### Crystals that contain lithium: calculated band gap and effective electron mass

This table lists 10 crystals that contain lithium together with their band gap and effective electron mass, each computed with LDA as implemented in Quantum ESPRESSO 7.5. The band gaps reported here, being obtained with LDA, are likely to be smaller than measured ones.

\begin{tabular}{lrrr}
\hline
crystal & structure & band gap (eV) & electron mass (mₑ) \\
\hline
Li4I3Br & Pm-3m & 4.0 & 0.3 \\
LiZnAs & half-Heusler & 0.8 & 0.1 \\
RbLiSe & P4/nmm & 2.4 & 0.2 \\
Li2SiGeO5 & Cc & 4.3 & 0.6 \\
LiHO & P4/nmm & 4.2 & 0.7 \\
Li3AlGa2O6 & C2/m & 4.8 & 0.5 \\
Li2TeO3 & Cc & 2.6 & 0.9 \\
LiMgAs & half-Heusler & 1.2 & 0.3 \\
LiGa2AgTe4 & I-4 & 1.1 & 0.1 \\
Li2GeN2 & I4/mmm & 1.1 & 0.4 \\
\hline
\end{tabular}

Of the crystals considered, Li3AlGa2O6 has the largest band gap, at 4.8 eV, whereas LiZnAs has the smallest, at 0.8 eV. A larger effective electron mass is, for the most part, accompanied by a larger band gap. One exception is Li2TeO3 relative to Li3AlGa2O6. The effective electron mass is 0.9 mₑ for Li2TeO3 and 0.5 mₑ for Li3AlGa2O6, but the band gap of Li2TeO3, 2.6 eV, is smaller than the 4.8 eV of Li3AlGa2O6. A further exception is found for Li2GeN2 and RbLiSe: Li2GeN2 has the larger effective electron mass of the two (0.4 mₑ against 0.2 mₑ), yet its band gap (1.1 eV) is smaller than that of RbLiSe (2.4 eV). Among the 4 crystals that contain oxygen, the mean band gap is 4.0 eV. The remaining crystals have a mean of 1.8 eV.